I ran 11 crystals of space group P4/mmm that contain tungsten through SIESTA 5.4.2 at the revPBE level. The table gives their densities of states near the Fermi level. The structures were relaxed with PBEsol before these calculations. The mean atomic mass column comes straight from the formula, not from the calculations.

| crystal | mean atomic mass (u) | DOS within 0.2 eV of the Fermi level (states/eV per atom) |
|---|---|---|
| Al5CuWMo | 59.78 | 0.1 |
| TaAl5CuW | 70.41 | 0.4 |
| Al5CoW2 | 70.19 | 0.4 |
| TaWCN | 97.70 | 0.5 |
| Al5PtW2 | 87.21 | 0.5 |
| Al5RuW2 | 75.46 | 0.6 |
| TiRu2W | 108.46 | 0.7 |
| TiRh2W | 109.38 | 0.9 |
| TiNi2W | 87.27 | 1.0 |
| TiCo2W | 87.39 | 1.0 |
| TiCu2W | 89.70 | 1.0 |

- If you sort by density of states near the Fermi level, the mean atomic mass mostly rises along with it. A higher density of states near the Fermi level tends to mean a higher mean atomic mass.
- Compare TiNi2W with TaWCN. TiNi2W has a higher density of states near the Fermi level (1.0 states/eV per atom against 0.5 states/eV per atom). Its mean atomic mass, though, is lower: 87.27 u against 97.70 u.
- The mean density of states near the Fermi level is 0.9 states/eV per atom for the 5 crystals that contain titanium. For all others it is 0.4 states/eV per atom.